The table lists the mean nearest-neighbour distance, formation energy and density of states near the Fermi level of 10 crystals that contain silicon, as calculated with r2SCAN in VASP 6.6.1.

```
crystal        structure  mean nearest-neighbour distance (Å)  formation energy (eV/atom)  DOS within 0.2 eV of the Fermi level (states/eV per atom)
VWSi        half-Heusler                                2.549                      0.5183                                                       0.61
HfTaSi2             R-3m                                2.597                     -0.3355                                                       0.51
Hf2NbNiSi4            Pm                                2.448                     -0.5292                                                       0.44
Ba3Al2Si2           Immm                                2.970                     -0.4600                                                       0.40
MoSiC2               R3m                                1.929                      0.2126                                                       0.36
Ni3PtSi3Ge            Pm                                2.306                     -0.4704                                                       0.28
PdPt3Si3Ge            Pm                                2.433                     -0.6137                                                       0.23
ZrWSi2Ge2             C2                                2.572                     -0.2138                                                       0.20
Si3C              P2_1/m                                1.998                      0.6610                                                       0.13
Si3GeSn2            Imm2                                2.474                      0.1259                                                       0.04
```

The formation energy ranges from -0.6137 eV/atom for PdPt3Si3Ge to 0.6610 eV/atom for Si3C. No clear relation between the mean nearest-neighbour distance and the formation energy is seen in this table.